Table of distance to the site's neighbours and change in volume per atom for point defects in crystals that contain nitrogen

Below are the distance to the site's neighbours and change in volume per atom of 12 point defects in crystals that contain nitrogen. The calculations used PBE as implemented in VASP.

```
crystal	crystal structure	defect	mean distance to neighbours (Å)	change in volume (%)
Ta2Nb3N5	C2	6.67% As	2.40	4.274
Ta2W3N5	P-6m2	Hf-doped, cell of 40 atoms	2.26	0.563
Al2GaInN4	Cm	25% Mg	2.07	2.770
ScTiN2	Pmmn	In-doped, cell of 32 atoms	2.26	2.298
InAlN2	Cm	11.1% Si	1.81	-0.167
Ga2InN3	Cmc2_1	25% Si	1.84	-1.408
Ga2PN	P3m1	25% Si	1.75	-1.454
Nb4C3N	P-6m2	25% W	2.22	-2.510
Ti5SiN8	I-4	Al-doped, cell of 28 atoms	1.88	-0.793
SrMg2N2	P-3m1	12.5% Sb	2.44	4.914
LiMoN2	Cm	11.1% Ru, +2% biaxial strain in the (10-10) plane	2.09	-0.635
TaN	WC type	Hf-doped, cell of 36 atoms	2.27	0.515
```

The distance to the site's neighbours is largest for SrMg2N2 with 12.5% Sb, at 2.44 Å, and smallest for Ga2PN with 25% Si, at 1.75 Å. Compared pair by pair, the crystal whose change in volume per atom is larger usually has the larger distance to the site's neighbours too. The tendency does not hold for InAlN2 with 11.1% Si and Nb4C3N with 25% W. Although InAlN2 with 11.1% Si has a larger change in volume per atom (−0.167 % against −2.510 %), its distance to the site's neighbours of 1.81 Å is smaller than the 2.22 Å of Nb4C3N with 25% W. The 3 crystals that contain gallium have a mean distance to the site's neighbours of 1.89 Å, the others a mean of 2.18 Å.